# Selenium-doped crystals: calculated substitution energy, density of states near the Fermi level, distance to the site's neighbours and change in volume per atom

For 9 selenium-doped crystals, the substitution energy, density of states near the Fermi level, distance to the site's neighbours and change in volume per atom were calculated with PBEsol, using the unnamed plane-wave code, and are summarised in the table.

| crystal | crystal structure | defect | substitution energy (eV) | DOS within 0.4 eV of the Fermi level (states/eV per atom) | mean distance to neighbours (Å) | change in volume (%) |
|---|---|---|---|---|---|---|
| TiVRuC | P-3m1 | Se-doped, cell of 32 atoms | 2.95 | 0.7 | 2.30 | 3.653 |
| FeP | Pnma | Se-doped, +4.5% biaxial strain in the (001) plane, cell of 32 atoms | 1.16 | 0.6 | 2.37 | 0.469 |
| Cu2GeS3 | Imm2 | Se-doped, cell of 30 atoms | 0.38 | 0.1 | 2.37 | 1.144 |
| BaRuO3 | R-3m | Se-doped, cell of 30 atoms | 3.75 | 0.6 | 2.38 | 5.811 |
| Ba2IrO4 | I4/mmm | Se-doped, cell of 35 atoms | 2.98 | 0.5 | 2.40 | 3.972 |
| Pt3Te4 | R-3m | Se-doped, cell of 28 atoms | 0.12 | 0.3 | 2.57 | −0.807 |
| PdTe2 | CdI2 type | Se-doped, cell of 54 atoms | 0.12 | 0.5 | 2.59 | −0.525 |
| BaZn2P2 | I4/mmm | Se-doped, cell of 25 atoms | −0.36 | 0.1 | 2.62 | 0.976 |
| ZrTe | WC type | Se-doped, cell of 36 atoms | −0.68 | 0.3 | 2.81 | −0.891 |

At the ends of the range of the substitution energy stand Se-doped BaRuO3 (3.75 eV) and Se-doped ZrTe (−0.68 eV). Crystals with a higher substitution energy tend to have a larger change in volume per atom as well, though not without exceptions. The tendency does not hold for Se-doped Pt3Te4 compared with Se-doped BaZn2P2. With substitution energy values of 0.12 eV and −0.36 eV, their changes in volume per atom are −0.807 % and 0.976 %, so the change in volume per atom of Se-doped Pt3Te4 is smaller. Defect energies are given for neutral defects, with atoms exchanged with the pure elements.